Listed below are 14 crystals that contain gallium with their minimum optical phonon frequency, maximum zone-centre phonon frequency without LO shift and volume per atom. All values were calculated with PBE, using VASP 6.6.1.

| crystal | structure | min. optical phonon at Γ (cm⁻¹) | max. phonon at Γ, no LO shift (cm⁻¹) | volume per atom (Å³) |
|---|---|---|---|---|
| Al2GaN3 | P3m1 | 145.54 | 757.94 | 11.02 |
| TaGaC2 | R3m | 117.87 | 759.71 | 13.72 |
| GaN | R-3m | 110.92 | 813.45 | 12.35 |
| ScAlGa2N4 | P3m1 | 93.59 | 740.89 | 12.19 |
| Al4GaP5 | I-4m2 | 87.22 | 466.76 | 20.86 |
| GaSbAsN | Pmm2 | 84.81 | 404.15 | 20.07 |
| CaAl2GaAs | P3m1 | 73.09 | 296.14 | 22.27 |
| AlGaBiAs | Pmm2 | 53.91 | 307.80 | 28.23 |
| GaIn2Sb2P | Imm2 | 41.15 | 288.49 | 30.65 |
| AlGa2Sb3 | P3m1 | 40.84 | 307.66 | 30.09 |
| AlGa2In2As5 | R3m | 34.93 | 348.99 | 26.04 |
| AlGa3Bi2As2 | Cm | 31.09 | 319.00 | 28.23 |
| GaIn3Bi2As2 | R3m | 23.78 | 192.85 | 33.12 |
| GaInTeSe | P4/mmm | -79.59 | 155.15 | 26.58 |

A larger volume per atom tends to go with a lower minimum optical phonon frequency, though not in every case. One exception: GaIn2Sb2P has a larger volume per atom than GaInTeSe, 30.65 Å³ against 26.58 Å³, but a higher minimum optical phonon frequency, 41.15 cm⁻¹ against -79.59 cm⁻¹.

The smallest volume per atom is that of Al2GaN3, 11.02 Å³. The largest is that of GaIn3Bi2As2, 33.12 Å³. The 4 crystals that contain nitrogen have a mean volume per atom of 13.91 Å³. The others average 25.98 Å³. A negative frequency here stands for an imaginary mode. Its presence means the structure is unstable as given. A calculated crystal is not necessarily one that can be made, and some of those here exist only on paper.